For 20 crystals of space group R-3m, the net spin moments per atom were calculated with PBEsol, using Quantum ESPRESSO 7.5, and are collected in the table. Unlike the other columns, the mean atomic mass follows from the formula alone.

| crystal | net moment per atom (μB) | mean atomic mass (u) |
|---|---|---|
| Fe3Co2O5 | 1.795 | 36.54 |
| Mn4CdS5 | 1.697 | 49.25 |
| Co3Pd | 1.355 | 70.80 |
| Co3Pd2 | 1.209 | 77.93 |
| Mn2ZnNi4Si | 0.997 | 54.76 |
| Co2NiCu | 0.982 | 60.03 |
| Li3Fe3TeO8 | 0.867 | 29.60 |
| Co2Cu3 | 0.644 | 61.70 |
| Li2MgMn3O8 | 0.643 | 23.64 |
| Li2Mn3GaO8 | 0.571 | 26.89 |
| Cs2LiCoF6 | 0.400 | 44.57 |
| Li3Ni3AgO8 | 0.182 | 28.85 |
| Ni2Cu3 | 0.145 | 61.60 |
| Al3Co | 0.125 | 34.97 |
| CoCu3Pd4O8 | 0.061 | 50.20 |
| FeIr | 0.000 | 124.03 |
| ZnNi3O4 | 0.000 | 38.18 |
| MnO | 0.000 | 35.47 |
| MnCuS2 | 0.000 | 45.65 |
| CrCuS2 | 0.000 | 44.92 |

The mean atomic mass and the net spin moment per atom do not appear to be related in any clear way here. The crystals Mn4CdS5 and CoCu3Pd4O8 have nearly the same mean atomic mass (49.25 u and 50.20 u) but clearly different values of net spin moment per atom (1.697 μB and 0.061 μB).